For 11 crystals of space group P4mm, the table gives the formation energy, mean nearest-neighbour distance and density. These are calculated values, obtained with PBE in VASP. The mean atomic mass column is derived from the formula and is not a computed property.

| crystal | formation energy (eV/atom) | mean atomic mass (u) | mean nearest-neighbour distance (Å) | density (g/cm³) |
|---|---|---|---|---|
| CuAgIrRu | 0.15 | 116.2 | 2.66 | 13.25 |
| MnFeNi3Pd3 | -0.10 | 75.8 | 2.57 | 9.60 |
| BaZrIn3Sn3 | -0.24 | 116.1 | 3.24 | 7.05 |
| CoNiRu2Si8 | -0.35 | 45.4 | 2.37 | 5.35 |
| Zn3Pb3Se4S2 | -0.39 | 99.8 | 2.56 | 6.62 |
| ScZr3Al12 | -0.48 | 40.2 | 2.85 | 3.81 |
| Hf2ZnPt | -0.58 | 154.4 | 2.80 | 13.98 |
| La2Pd3IrGe4 | -0.84 | 108.0 | 2.67 | 9.12 |
| InTlBrCl | -0.85 | 108.6 | 3.28 | 5.72 |
| CsSrICl2 | -2.15 | 83.7 | 3.11 | 3.17 |
| Na2TaNbO6 | -2.59 | 41.6 | 2.07 | 5.45 |

Crystals with a higher density tend to have a higher mean atomic mass as well, though the trend has exceptions. Compare MnFeNi3Pd3 with InTlBrCl. The density is 9.60 g/cm³ for MnFeNi3Pd3 and 5.72 g/cm³ for InTlBrCl, so MnFeNi3Pd3 has the higher density. Even so, its mean atomic mass is lower: 75.8 u against 108.6 u. For InTlBrCl against MnFeNi3Pd3, the heavier atoms are outweighed by the larger volume per atom: 31.5 Å³ for InTlBrCl and 13.1 Å³ for MnFeNi3Pd3. Since density is mean atomic mass divided by volume per atom, InTlBrCl is the less dense crystal. A further case is Na2TaNbO6 compared with CsSrICl2: Na2TaNbO6 has a higher density, 5.45 g/cm³ against 3.17 g/cm³, but a mean atomic mass that is lower, 41.6 u against 83.7 u. CsSrICl2 is the less dense of the two even though its atoms are heavier than those of Na2TaNbO6. The reason is that they take up more room, 43.8 Å³ per atom against 12.7 Å³, and density is mean atomic mass divided by volume per atom. The density spans a range from 3.17 g/cm³ for CsSrICl2 up to 13.98 g/cm³ for Hf2ZnPt, which mark the lowest and highest values in the set. These results do not show that every listed crystal can be made. Several may exist only on paper.